Calculated maximum atomic spin moment and gap between filled and empty levels of point defects in crystals that contain selenium

The table below gives the maximum atomic spin moment and gap between filled and empty levels of 6 point defects in crystals that contain selenium, calculated with WC in SIESTA. The structures were not relaxed in these calculations but had been relaxed with PBE before.

| crystal | crystal structure | defect | max. spin moment of an atom (μB) | gap between filled and empty levels (eV) |
|---|---|---|---|---|
| MgZnSe2 | P3m1 | Zn vacancy, cell of 35 atoms | 0.370 | 0.000 |
| Sn2SeS3 | Ima2 | Fe-doped, cell of 24 atoms | 1.817 | 0.000 |
| Cd2SeSO8 | Pm | Cd vacancy (site 2 of 2), cell of 23 atoms | 0.435 | 0.000 |
| BaCd2SeC | P3m1 | Se-on-Cd antisite (7-fold site), −1% biaxial strain in the (0001) plane, cell of 30 atoms | 1.097 | 0.045 |
| W2MoSeS5 | – | Br-doped, sheet, cell of 27 atoms | 0.352 | 0.143 |
| GeSe2 | Fdd2 | 8.33% Sb | 0.287 | 0.205 |

Crystals with a larger gap between filled and empty levels tend, on the whole, to have a smaller maximum atomic spin moment. This does not hold for the Se-on-Cd antisite in BaCd2SeC and the Zn vacancy in MgZnSe2. The gap between filled and empty levels of the Se-on-Cd antisite in BaCd2SeC is larger, at 0.045 eV against 0.000 eV, but its maximum atomic spin moment is larger, at 1.097 μB against 0.370 μB.